Calculated values of substitution energy and change in volume per atom are given for 7 point defects in crystals that contain germanium. All calculations were carried out in VASP 6.6.1 at the LDA level.

\begin{tabular}{lrrrr}
\hline
crystal & crystal structure & defect & substitution energy (eV) & change in volume (\%) \\
\hline
Ge3Sn & Pmn2\_1 & As-doped, cell of 32 atoms & 0.281 & -0.8 \\
SiGe & P3m1 & S-doped, cell of 24 atoms & 0.646 & -0.3 \\
SiGe2C & R3m & Ga-doped, cell of 28 atoms & 0.068 & -0.3 \\
Si11Ge & P3m1 & Al-doped, cell of 48 atoms & 0.725 & 0.3 \\
SiGe4Sn3 & P-43m & Sb-doped, cell of 32 atoms & 0.696 & 0.8 \\
Mg2SiGeN4 & Pc & C-doped, cell of 32 atoms & 4.649 & 1.2 \\
Si9Ge3N16 & P1 & O-doped, cell of 28 atoms & 0.822 & 1.3 \\
\hline
\end{tabular}

A broad positive relation between substitution energy and change in volume per atom is observed: a higher substitution energy mostly goes with a larger change in volume per atom. This does not hold for As-doped Ge3Sn compared with Ga-doped SiGe2C. With a higher substitution energy, 0.281 eV versus 0.068 eV, As-doped Ge3Sn nonetheless has a smaller change in volume per atom, −0.8 % versus −0.3 %.